Minimum optical phonon frequency, formation energy, minimum direct gap and mean nearest-neighbour distance across crystals that contain arsenic

All values in the following table come from r2SCAN calculations in VASP 6.6.1 and give the minimum optical phonon frequency, formation energy, minimum direct gap and mean nearest-neighbour distance of 9 crystals that contain arsenic.

| crystal | structure | min. optical phonon at Γ (cm⁻¹) | formation energy (eV/atom) | minimum direct gap (eV) | mean nearest-neighbour distance (Å) |
|---|---|---|---|---|---|
| B4SbAsP2 | Pmm2 | 141.95 | −0.0999 | 0.946 | 2.031 |
| BAs | wurtzite | 138.64 | −0.0965 | 2.433 | 2.067 |
| GaB2As3 | Imm2 | 107.65 | −0.0981 | 1.132 | 2.137 |
| Al3B2As3P2 | R3m | 61.83 | −0.2642 | 0.787 | 2.197 |
| AlGaIn2AsP3 | Cm | 53.23 | −0.4672 | 1.287 | 2.438 |
| PtAs2 | Pa-3 | 106.45 | −0.6068 | 1.111 | 2.448 |
| Al3BiAs2 | Imm2 | 63.64 | −0.3821 | 0.994 | 2.503 |
| SrCaAsCl | Pmmm | 50.38 | −1.8639 | 0.456 | 2.915 |
| SrCaAsI | Pmm2 | 37.07 | −1.3833 | 1.434 | 2.946 |

There is a general tendency for the mean nearest-neighbour distance to be smaller in crystals whose minimum optical phonon frequency is higher, with some exceptions. The tendency does not hold for PtAs2 and Al3B2As3P2. Although the minimum optical phonon frequency of PtAs2 is higher (106.45 cm⁻¹ against 61.83 cm⁻¹), its mean nearest-neighbour distance is larger than that of Al3B2As3P2 (2.448 Å against 2.197 Å). The 4 crystals that contain boron have a mean minimum optical phonon frequency of 112.52 cm⁻¹, while the others average 62.15 cm⁻¹. The highest minimum optical phonon frequency in the table belongs to B4SbAsP2 (141.95 cm⁻¹), and the lowest to SrCaAsI (37.07 cm⁻¹).